# Table of Fermi velocity and density of states near the Fermi level for crystals that contain silicon

We calculated the Fermi velocity and density of states near the Fermi level of 9 crystals that contain silicon with revTPSS. The calculations were run in VASP 6.6.1. The results are in the table. Before these calculations, the structures had been relaxed with a different method, r2SCAN. We did not calculate the mean atomic mass. It comes directly from the formula of each crystal.

```
crystal   structure  mean atomic mass (u)  mean Fermi velocity (×10⁵ m/s)  DOS within 0.2 eV of the Fermi level (states/eV per atom)
SiGe          I-4m2                 50.36                          13.137                                                       0.36
MgSi           Cmcm                 26.20                           7.278                                                       0.36
TaWSiC         Pmm2                101.22                           4.022                                                       0.41
SiSn          I-4m2                 73.40                          12.318                                                       0.41
CaSi           Cmcm                 34.08                           3.461                                                       0.44
WMoSiC         Pmm2                 79.97                           3.892                                                       0.46
ZrNbSiGe       Pmmm                 71.21                           5.247                                                       0.57
ZrNbSiC         R3m                 56.06                           3.171                                                       0.73
Mo2SiC         R-3m                 58.00                           3.924                                                       0.77
```

Crystals with a higher Fermi velocity mostly have a lower density of states near the Fermi level. This is a trend, not a strict rule. Compare ZrNbSiGe with CaSi. The Fermi velocity is higher for ZrNbSiGe (5.247 ×10⁵ m/s) than for CaSi (3.461 ×10⁵ m/s). But the density of states near the Fermi level of ZrNbSiGe (0.57 states/eV per atom) is higher than that of CaSi (0.44 states/eV per atom). The 4 crystals that contain carbon have a mean Fermi velocity of 3.752 ×10⁵ m/s. For the rest, the mean is 8.288 ×10⁵ m/s. Of all the crystals, SiGe has the highest Fermi velocity (13.137 ×10⁵ m/s). ZrNbSiC has the lowest Fermi velocity (3.171 ×10⁵ m/s). The Fermi velocity of WMoSiC (3.892 ×10⁵ m/s) is close to that of Mo2SiC (3.924 ×10⁵ m/s). The density of states near the Fermi level is not close, though. It is 0.46 states/eV per atom for WMoSiC and 0.77 states/eV per atom for Mo2SiC.